Density and mean nearest-neighbour distance across crystals that contain oxygen

Below are density and mean nearest-neighbour distance of 11 crystals that contain oxygen, calculated with PET-OMat-S+D3(BJ) using UPET. The mean atomic mass column is taken from the formula, not calculated.

| crystal | mean atomic mass (u) | density (g/cm³) | mean nearest-neighbour distance (Å) |
|---|---|---|---|
| AlGa3O6 (Cm) | 33.2 | 5.307 | 1.8677 |
| MgGeO3 (P4mm) | 29.0 | 4.168 | 1.8652 |
| HfSnO4 (P2/c) | 60.2 | 8.173 | 2.0486 |
| ZrCdBr2O2 (P4mm) | 65.9 | 5.833 | 2.4378 |
| GeO2 (rutile) | 34.9 | 6.038 | 1.8931 |
| Zn2As2O7 (C2/m) | 35.7 | 4.864 | 1.7700 |
| Ca2TiSnO6 (I4/m) | 34.3 | 4.744 | 2.0613 |
| NbAlO4 (C2/m) | 30.6 | 4.229 | 1.8722 |
| Zr2Al2O7 (C2/m) | 31.7 | 4.150 | 1.8150 |
| Mg2CdO3 (I4/mmm) | 34.8 | 5.276 | 2.1126 |
| SrZrO3 (Cmcm) | 45.4 | 5.408 | 2.1954 |

Where the density is higher, the mean atomic mass is mostly higher as well. One exception is AlGa3O6. Its density is higher than that of Zn2As2O7 (5.307 g/cm³ vs 4.864 g/cm³), but its mean atomic mass is lower (33.2 u vs 35.7 u). Density is mean atomic mass over volume per atom. The volume per atom is 12.18 Å³ for Zn2As2O7 and 10.39 Å³ for AlGa3O6, and that difference is large enough to make Zn2As2O7 less dense despite its heavier atoms. Mean density: 4.562 g/cm³ for the 3 crystals that contain aluminium, 5.563 g/cm³ for the others. The highest density belongs to HfSnO4 (8.173 g/cm³) and the lowest to Zr2Al2O7 (4.150 g/cm³).